**Table of mean nearest-neighbour distance and density for crystals that contain barium**

This section reports mean nearest-neighbour distance and density of 10 crystals that contain barium, computed with PET-MAD-S 1.6 in UPET 0.3.1. The mean atomic mass is not a calculated quantity. It follows directly from the chemical formula.

```json
[
  {"crystal": "BaLaAg4", "structure": "F-43m", "mean atomic mass (u)": 118.0, "mean nearest-neighbour distance (Å)": 3.11, "density (g/cm³)": 8.095},
  {"crystal": "BaCdSn2", "structure": "Amm2", "mean atomic mass (u)": 121.8, "mean nearest-neighbour distance (Å)": 3.10, "density (g/cm³)": 5.874},
  {"crystal": "BaPd5", "structure": "P6/mmm", "mean atomic mass (u)": 111.6, "mean nearest-neighbour distance (Å)": 2.79, "density (g/cm³)": 9.616},
  {"crystal": "BaNaLi4Si2", "structure": "Pmm2", "mean atomic mass (u)": 30.5, "mean nearest-neighbour distance (Å)": 2.77, "density (g/cm³)": 2.260},
  {"crystal": "BaZn2Si2", "structure": "Imm2", "mean atomic mass (u)": 64.9, "mean nearest-neighbour distance (Å)": 2.73, "density (g/cm³)": 5.280},
  {"crystal": "Ba3WS6", "structure": "Fm-3m", "mean atomic mass (u)": 78.8, "mean nearest-neighbour distance (Å)": 2.69, "density (g/cm³)": 4.522},
  {"crystal": "BaSnN3", "structure": "cubic perovskite", "mean atomic mass (u)": 59.6, "mean nearest-neighbour distance (Å)": 2.30, "density (g/cm³)": 6.492},
  {"crystal": "BaZr2PbO6", "structure": "P4/mmm", "mean atomic mass (u)": 62.3, "mean nearest-neighbour distance (Å)": 2.26, "density (g/cm³)": 7.082},
  {"crystal": "BaSrLi2H6", "structure": "P4/mmm", "mean atomic mass (u)": 24.5, "mean nearest-neighbour distance (Å)": 2.09, "density (g/cm³)": 3.429},
  {"crystal": "BaHfSi3O9", "structure": "P-6c2", "mean atomic mass (u)": 38.9, "mean nearest-neighbour distance (Å)": 1.73, "density (g/cm³)": 4.546}
]
```

In general, the mean nearest-neighbour distance is larger where the mean atomic mass is higher. The relation is a tendency, not a rule. A counterexample is BaZr2PbO6 against BaNaLi4Si2: its mean atomic mass is higher (62.3 u against 30.5 u), but its mean nearest-neighbour distance of 2.26 Å is smaller than the 2.77 Å of BaNaLi4Si2.